The following values of density of states near the Fermi level, product of resistivity and mean free path and Drude plasma energy for 6 crystals of space group Cmcm are calculated, not measured. The calculations used PBEsol as implemented in VASP.

| crystal | DOS within 0.2 eV of the Fermi level (states/eV per atom) | resistivity × mean free path (×10⁻¹⁶ Ω m²) | Drude plasma energy (eV) |
|---|---|---|---|
| InAg2 | 0.3 | 10.1 | 7.88 |
| BaGe | 0.3 | 50.3 | 2.06 |
| Pt | 1.8 | 3.9 | 8.32 |
| Rh2W | 0.8 | 9.3 | 4.70 |
| MoB | 0.4 | 7.1 | 6.84 |
| BaSi | 0.3 | 48.7 | 2.06 |

There is a broad tendency for the product of resistivity and mean free path to fall as the density of states near the Fermi level rises, with some exceptions. Rh2W and MoB run against this trend. The density of states near the Fermi level of Rh2W is higher (0.8 states/eV per atom versus 0.4 states/eV per atom), while its product of resistivity and mean free path is larger (9.3 ×10⁻¹⁶ Ω m² versus 7.1 ×10⁻¹⁶ Ω m²).